The surface energy, electron affinity, band gap and mean nearest-neighbour distance of 9 films that contain oxygen in this table come from PBE+D3 calculations in SIESTA.

\begin{tabular}{lrrrrrr}
\hline
crystal & crystal structure & film & surface energy (J/m²) & electron affinity (eV) & band gap (eV) & mean nearest-neighbour distance (Å) \\
\hline
MgO(001) & rock salt & 4.2 Å & 1.363 & 1.48 & 3.666 & 2.12 \\
SiGeO4(100) & Cmmm & 6.1 Å & 1.255 & 5.34 & 2.736 & 1.77 \\
LaSbO4(001) & Pbcn & 7.7 Å & 1.317 & 4.32 & 1.837 & 2.06 \\
GeO2(0001) & P3\_221 & 5.7 Å & 1.707 & 6.25 & 1.803 & 1.73 \\
MgPbO2(100) & P4/nmm & 6.4 Å & 1.045 & 3.35 & 1.290 & 2.10 \\
In2O3(0001) & R-3c & 4.8 Å & 1.368 & 4.47 & 1.235 & 2.07 \\
SnSiO4(010) & Cmmm & 9.7 Å & 1.495 & 6.04 & 0.937 & 1.87 \\
CdO(110) & zinc blende & 5.4 Å & 1.064 & 4.58 & 0.910 & 2.15 \\
ZnSnO3(100) & C2/m & 6.3 Å & 0.939 & 5.66 & 0.505 & 1.98 \\
\hline
\end{tabular}

- The largest electron affinity belongs to GeO2(0001) (6.25 eV), the smallest to MgO(001) (1.48 eV).
- Crystals with a larger electron affinity mostly have a smaller mean nearest-neighbour distance.
- The trend fails for CdO(110) against LaSbO4(001). Electron affinity: 4.58 eV and 4.32 eV. Mean nearest-neighbour distance: 2.15 Å and 2.06 Å. So CdO(110) has the larger electron affinity, yet its mean nearest-neighbour distance is larger.